Below, 14 films with (010) faces are listed together with their electron affinity, band gap and mean nearest-neighbour distance. All values were obtained from calculations with LDA in SIESTA.

```
crystal,crystal structure,film,electron affinity (eV),band gap (eV),mean nearest-neighbour distance (Å)
K2SCl2O5(010),–,"11 Å, S at the surface",3.00,3.32,1.7885
MgZnO2(010),Cm,8.2 Å,3.55,2.23,1.9105
Pb2TeSe(010),–,"8 Å, Se at the surface",4.59,0.47,3.0134
Zn2SeS(010),Pmc2_1,6.8 Å,3.93,2.01,2.3269
ZrO2(010),–,"8 Å, Zr at the surface",1.38,2.42,2.0095
KClO3(010),–,"11 Å, O at the surface",2.12,4.72,1.7406
Ca2SnO4(010),Pbam,9.7 Å,2.65,2.71,2.1208
K2PdO2(010),Immm,10.5 Å,1.60,0.50,2.1988
TaVO5(010),P2_1/m,7.4 Å,5.15,1.60,1.7698
SrW2O6(010),C2/m,13.2 Å,4.73,1.29,1.9289
GeSnO4(010),Cmmm,10.0 Å,6.62,0.73,1.9354
Pb2TeS(010),–,"8 Å, S at the surface",4.49,0.45,2.9470
HfO2(010),P2_1/c,10.4 Å,1.53,2.19,2.0068
LiGaO2(010),Pna2_1,9.6 Å,3.94,2.85,1.8316
```

Values of band gap extend from 0.45 eV, calculated for Pb2TeS(010), up to 4.72 eV, calculated for KClO3(010). As a rule, crystals whose mean nearest-neighbour distance is larger have a smaller band gap. An exception is formed by Ca2SnO4(010) and TaVO5(010): Ca2SnO4(010) has the larger mean nearest-neighbour distance (2.1208 Å against 1.7698 Å), yet its band gap is larger (2.71 eV against 1.60 eV).